## Bulk modulus, band gap and elastic constant C33 of crystals of space group P3m1

The table below lists the bulk modulus, band gap and elastic constant C33 of 8 crystals of space group P3m1, all calculated with PBEsol in Quantum ESPRESSO.

\begin{tabular}{lrrr}
\hline
crystal & bulk modulus (GPa) & band gap (eV) & C33 (GPa) \\
\hline
TiWC & 259 & 0.0 & 488.12 \\
SiSnC2 & 168 & 0.9 & 415.24 \\
AlB3AsP3 & 126 & 0.0 & 352.84 \\
CdGeN2 & 129 & 0.0 & 318.51 \\
B3BiAs2 & 114 & 0.2 & 279.05 \\
Zn3BeS4 & 82 & 2.6 & 172.05 \\
Ga2In4As3P3 & 64 & 0.0 & 123.68 \\
MgHg2Te3 & 40 & 0.0 & 61.33 \\
\hline
\end{tabular}

On the whole, crystals with a higher elastic constant C33 also tend to have a higher bulk modulus, although the trend is not without exceptions. AlB3AsP3 and CdGeN2 run against this tendency. Although the elastic constant C33 of AlB3AsP3 is higher, 352.84 GPa as against 318.51 GPa, its bulk modulus (126 GPa) is lower than that of CdGeN2 (129 GPa). The bulk modulus is highest for TiWC (259 GPa) and lowest for MgHg2Te3 (40 GPa). PBEsol usually gives band gaps smaller than those measured.